Here we gather the calculated distance to the site's neighbours and change in volume per atom of 14 point defects in crystals that contain tantalum. Every value was obtained with PET-OMAD-S using UPET 0.3.1.

| crystal | crystal structure | defect | mean distance to neighbours (Å) | change in volume (%) |
|---|---|---|---|---|
| TiTaCN | R3m | V-doped, cell of 52 atoms | 2.144 | −0.31 |
| TaNb2MoAs8 | Cm | 12.5% Al | 2.809 | −0.03 |
| Ta4GaSe8 | F-43m | 6.25% Nb | 2.763 | 0.07 |
| Ta2WMoSi8 | Cmm2 | 25% Nb | 2.650 | 0.01 |
| TaMoN2 | P3m1 | 25% C | 2.188 | 1.36 |
| Ti3TaSi4 | Pmmm | 16.7% Zr | 2.835 | 2.64 |
| TaNbIn2N4 | P-6m2 | 6.25% C | 2.241 | 0.60 |
| TaMoSi3Ge | P4mm | 16.7% Zn | 2.662 | 1.14 |
| TaSiC2 | R3m | N-doped, cell of 28 atoms | 1.973 | −0.89 |
| TaNb2SiC4 | P3m1 | N-doped, cell of 32 atoms | 2.020 | −0.58 |
| HfTaNbC3 | I4mm | Sn-doped, cell of 30 atoms | 2.282 | 1.20 |
| Ta4NbN5 | P-6m2 | 5% C | 2.209 | 0.25 |
| Ta2Nb4C3 | Cm | W-doped, cell of 27 atoms | 2.150 | −0.75 |
| TaMoN | P4/nmm | 25% W | 2.187 | −0.88 |

The change in volume per atom ranges from −0.89 % for N-doped TaSiC2 up to 2.64 % for Ti3TaSi4 with 16.7% Zr, so these two crystals mark the smallest and the largest change in volume per atom in the table. The table suggests that the distance to the site's neighbours follows the change in volume per atom in the same direction, so that a larger change in volume per atom generally goes along with a larger distance to the site's neighbours. TaMoN2 with 25% C and TaNb2MoAs8 with 12.5% Al run against this tendency. TaMoN2 with 25% C has the larger change in volume per atom (1.36 % against −0.03 %), while its distance to the site's neighbours of 2.188 Å is smaller than the 2.809 Å of TaNb2MoAs8 with 12.5% Al.